**Crystals of two elements: mean nearest-neighbour distance and density**

The following values of mean nearest-neighbour distance and density were obtained by calculation for 18 crystals of two elements. All calculations used PET-OMat-S as implemented in UPET.

```
crystal              mean nearest-neighbour distance (Å)  density (g/cm³)
CaLi2 (cubic Laves)                                 3.26             1.08
SiS2 (I-42d)                                        2.15             2.19
MgSe (R3m)                                          2.60             3.18
SnO2 (P6_422)                                       1.95             3.60
Al3In (Pmmm)                                        2.86             4.17
SrGa2 (P6/mmm)                                      2.84             4.77
Nb3O8 (Cmmm)                                        1.98             4.82
Ge3Sn (P-6m2)                                       2.55             5.17
CdSe2 (Pa-3)                                        2.55             5.80
ZrAs2 (Pnma)                                        2.74             6.91
MoC (zinc blende)                                   2.03             6.99
BSb (I4/mmm)                                        2.50             7.05
NiGe (Pnma)                                         2.36             7.99
V8Au (I4/mmm)                                       2.55             8.01
CoSb (NiAs type)                                    2.59             8.85
Ta3Nb (Fm-3m)                                       2.87            14.44
GaAu5 (R32)                                         2.91            16.40
Os3Si (Fm-3m)                                       2.64            17.51
```

The highest density in the table is that of Os3Si, at 17.51 g/cm³, and the lowest is that of CaLi2, at 1.08 g/cm³. In this table the mean nearest-neighbour distance and the density show no clear relation.